# Density, minimum direct gap, formation energy and mean nearest-neighbour distance for a set of crystals that contain rhodium

The table below lists density, minimum direct gap, formation energy and mean nearest-neighbour distance for 6 crystals that contain rhodium. All values were calculated with SCAN in VASP 6.6.1.

\begin{tabular}{lrrrrr}
\hline
crystal & structure & density (g/cm³) & minimum direct gap (eV) & formation energy (eV/atom) & mean nearest-neighbour distance (Å) \\
\hline
Li2AlRhO4 & P-3m1 & 4.05 & 2.0 & -2.06 & 1.82 \\
Li2GaRhO4 & P-3m1 & 4.64 & 1.4 & -1.68 & 1.83 \\
Li2InRhO4 & P-3m1 & 4.90 & 0.9 & -1.60 & 1.86 \\
NaRhO2 & R-3m & 6.14 & 2.0 & -1.47 & 2.14 \\
LiRhO2 & R-3m & 6.32 & 2.1 & -1.55 & 2.08 \\
RhAgO2 & R-3m & 8.52 & 0.5 & -0.67 & 2.19 \\
\hline
\end{tabular}

At the two ends of the density range sit RhAgO2, with 8.52 g/cm³, and Li2AlRhO4, with 4.05 g/cm³. As a general tendency, the density is higher in crystals whose mean nearest-neighbour distance is larger. NaRhO2 and LiRhO2 go against this trend: NaRhO2 has the larger mean nearest-neighbour distance of the two (2.14 Å against 2.08 Å), yet its density is lower (6.14 g/cm³ against 6.32 g/cm³). Replacing one element by its heavier group neighbours raises the density each time: Li2AlRhO4 4.05 g/cm³, Li2GaRhO4 4.64 g/cm³, Li2InRhO4 4.90 g/cm³.